This memo covers 18 crystals that contain lithium. Their mean nearest-neighbour distance and density were calculated with UPET using PET-MAD-S 1.6, and the results are tabulated below.

```
crystal	structure	mean nearest-neighbour distance (Å)	density (g/cm³)
LiMg	CsCl type	2.9706	1.286
Li8SiGeO8	Amm2	1.8026	2.855
LiScNCl	R3m	2.2853	2.993
LiAgCl2	Pmmn	2.5913	3.973
Li2AlAg	F-43m	2.7177	3.996
LiLaSi3	I4mm	2.6099	4.179
LiInSe2	P3m1	2.5266	4.418
BaLiAs	P-6m2	2.9051	4.450
LiGe2N3	Cmc2_1	1.8611	4.865
NaLiMo2O6	R32	1.9914	4.886
RbLiNb2Se6	R32	2.6362	5.020
NaLiTaVO6	R3	1.8752	5.597
LiTaO3	Cmcm	1.8943	5.682
LiAgF2	P6_3/mmc	2.1440	5.791
Ba2LiPtAs2	P-6m2	2.8612	6.600
LiWO3	cubic perovskite	2.0922	6.872
Li2Au5	C2/m	2.7155	14.369
LiAu3	I4/mmm	2.8177	14.948
```

For density, the extremes are LiAu3 at 14.948 g/cm³ and LiMg at 1.286 g/cm³, the former being the highest and the latter the lowest in the table. The mean nearest-neighbour distance shows no clear dependence on the density in these results.